This table gives calculated volume per atom and band gap for 8 crystals that contain zinc. The method is revPBE+D3(BJ), and the program is Quantum ESPRESSO. The mean atomic mass in the table follows from the formula alone and needs no calculation.

| crystal | structure | mean atomic mass (u) | volume per atom (Å³) | band gap (eV) |
|---|---|---|---|---|
| ZnSe2 | P6_3/mmc | 74.44 | 19.5 | 0.0 |
| ZnSe2 | CdI2 type | 74.44 | 19.1 | 0.0 |
| BaZn | CsCl type | 101.36 | 32.8 | 0.0 |
| ZnSe2 | Pa-3 | 74.44 | 20.0 | 0.8 |
| ZnTe | zinc blende | 96.49 | 27.7 | 1.5 |
| MgZnO2 | R-3m | 30.42 | 9.6 | 2.4 |
| ZnS | P6_3mc | 48.72 | 19.1 | 2.4 |
| ZnCl2 | P4_2/nmc | 45.43 | 23.5 | 3.9 |

The mean atomic mass and the band gap tend to move in opposite directions: a higher mean atomic mass usually comes with a smaller band gap. The tendency does not hold for ZnTe and ZnSe2 (P6_3/mmc). The mean atomic mass of ZnTe is higher (96.49 u against 74.44 u), but its band gap is larger (1.5 eV against 0.0 eV). Among the 3 crystals that contain selenium, the mean band gap is 0.3 eV. The other crystals give a mean of 2.0 eV.